Computed minimum direct gap and volume per atom for a set of elemental crystals

The following table holds results for 10 elemental crystals, namely their minimum direct gap and volume per atom. These were computed with PBE in VASP.

<table>
<tr><th>crystal</th><th>structure</th><th>minimum direct gap (eV)</th><th>volume per atom (Å³)</th></tr>
<tr><td>Te</td><td>P3_221</td><td>0.20</td><td>35.1</td></tr>
<tr><td>Te</td><td>P3_121</td><td>0.20</td><td>35.1</td></tr>
<tr><td>Ge</td><td>P4_32_12</td><td>0.29</td><td>21.5</td></tr>
<tr><td>Si</td><td>C2/m</td><td>0.53</td><td>21.2</td></tr>
<tr><td>Si</td><td>P4_32_12</td><td>1.41</td><td>18.4</td></tr>
<tr><td>Si</td><td>I-43m</td><td>1.45</td><td>22.4</td></tr>
<tr><td>C</td><td>Ia-3</td><td>2.46</td><td>5.6</td></tr>
<tr><td>Si</td><td>diamond</td><td>2.56</td><td>20.4</td></tr>
<tr><td>C</td><td>I4/mmm</td><td>4.65</td><td>6.0</td></tr>
<tr><td>C</td><td>diamond</td><td>5.57</td><td>5.7</td></tr>
</table>

In this table, a larger minimum direct gap mostly goes along with a smaller volume per atom. One exception is Si (I-43m) compared with Si (C2/m): its minimum direct gap is larger, 1.45 eV against 0.53 eV, but its volume per atom of 22.4 Å³ is larger than the 21.2 Å³ of Si (C2/m). Among the crystals, 3 contain carbon. Their mean minimum direct gap is 4.23 eV, compared with 0.95 eV for the remaining ones.

Because volumes from PBE are usually slightly larger than measured, the resulting densities tend to be slightly too low.